# Minimum direct gap, electron affinity and surface energy across a set of films that contain magnesium

The table gives calculated values of the minimum direct gap, electron affinity and surface energy for 17 films that contain magnesium. The calculations were done in VASP with PBEsol.

```
crystal	crystal structure	film	minimum direct gap (eV)	electron affinity (eV)	surface energy (J/m²)
MgGeN2(11-20)	R3m	8.0 Å	0.7	4.3	1.3
MgSnO3(001)	C2/m	12.0 Å	2.2	5.0	0.9
MgZn2N2(10-11)	P-3m1	7.7 Å	0.4	3.6	1.1
MgCdHgTe3(010)	Imm2	4.6 Å	1.6	3.7	0.2
Mg2OsH6(111)	Fm-3m	15.3 Å	3.2	2.0	0.5
MgZrSb2(11-20)	R-3m	4.0 Å	0.9	4.2	0.7
MgCdTeS(11-20)	P3m1	8.6 Å	1.9	4.0	0.3
Mg3Se2S(100)	I-4m2	8.3 Å	2.8	3.4	0.5
MgSiO3(100)	Pnma	9.9 Å	3.6	2.9	1.6
MgHgTe2(11-20)	R3m	4.6 Å	1.9	3.5	0.2
MgO(11-20)	wurtzite	5.0 Å	2.8	2.6	1.5
Mg2Sn3O8(100)	C2/m	14.8 Å	2.6	4.0	0.5
CaMg2Bi2(11-20)	P-3m1	4.7 Å	1.2	3.3	0.5
MgZn2Te2Se(010)	Imm2	8.6 Å	1.5	3.9	0.4
MgTe(11-20)	wurtzite	9.1 Å	2.7	3.3	0.3
Mg3ZnO4(11-20)	R-3m	6.0 Å	1.4	3.4	2.1
MgGeO3(100)	Pnma	7.7 Å	2.1	4.5	1.5
```

In this table, there is no clear relation between the surface energy and the electron affinity. If the table is split, the 6 crystals that contain oxygen give a mean surface energy of 1.4 J/m², and the remaining crystals give 0.5 J/m².